Calculated here with PET-OMat-S in UPET 0.3.1: volume per atom, formation energy and density of 17 crystals that contain zirconium, one row per crystal. The mean atomic mass follows from the formula alone and is not an output of the runs.

```
crystal       structure  volume per atom (Å³)  formation energy (eV/atom)  mean atomic mass (u)  density (g/cm³)
Zr3Hf2N5           C2/m                 11.95                     −1.8218                    70            9.736
ZrHfN2           P4/mmm                 11.89                     −1.8092                    74           10.397
Zr2TiCrN4          P2/m                 10.70                     −1.3983                    42            6.564
Zr3CN               R-3                 14.98                     −1.0925                    60            6.645
Zr3HfC4            C2/m                 12.92                     −0.9371                    63            8.035
Zr2HfNbSi4           Pm                 16.99                     −0.8187                    71            6.918
ZrGe          rock salt                 20.61                     −0.7515                    82            6.601
ScZr2HfN         Cmc2_1                 19.03                     −0.7322                    84            7.329
Zr2Si2GeSnN8         Pm                 14.12                     −0.7309                    39            4.554
ZrHfSi4N6          P3m1                 10.64                     −0.6558                    39            6.059
ZrSi3Ge2N8         R-3m                 10.00                     −0.6089                    31            5.132
MgZr4AlC2         P-6m2                 18.20                     −0.6039                    55            5.021
Zr5Sn3         P6_3/mcm                 22.88                     −0.5742                   102            7.370
Zr2Si3Sb           C2/m                 18.55                     −0.5391                    65            5.795
ZrCo3Si4           Pmm2                 12.99                     −0.3821                    48            6.079
ZrNi7Si8           Cmmm                 12.17                     −0.3237                    45            6.196
ZrCu               R-3m                 18.17                      0.1396                    77            7.074
```

Set side by side, volume per atom and mean atomic mass mostly move in the same direction, a larger volume per atom going with a higher mean atomic mass. Not every pair follows the tendency. The volume per atom of MgZr4AlC2 is larger than that of ZrHfN2 (18.20 Å³ versus 11.89 Å³), while its mean atomic mass of 55 u is lower than the 74 u of ZrHfN2. A further pair goes against the trend as well. Compared with Zr3Hf2N5, Zr2Si2GeSnN8 has the larger volume per atom, 14.12 Å³ against 11.95 Å³, but its mean atomic mass, at 39 u, is lower than the 70 u of Zr3Hf2N5. Among the 8 crystals that contain nitrogen, the mean volume per atom comes to 12.91 Å³, while the others have a mean of 17.05 Å³. Zr5Sn3 has the largest volume per atom of the set, 22.88 Å³, while the smallest volume per atom is that of ZrSi3Ge2N8, 10.00 Å³.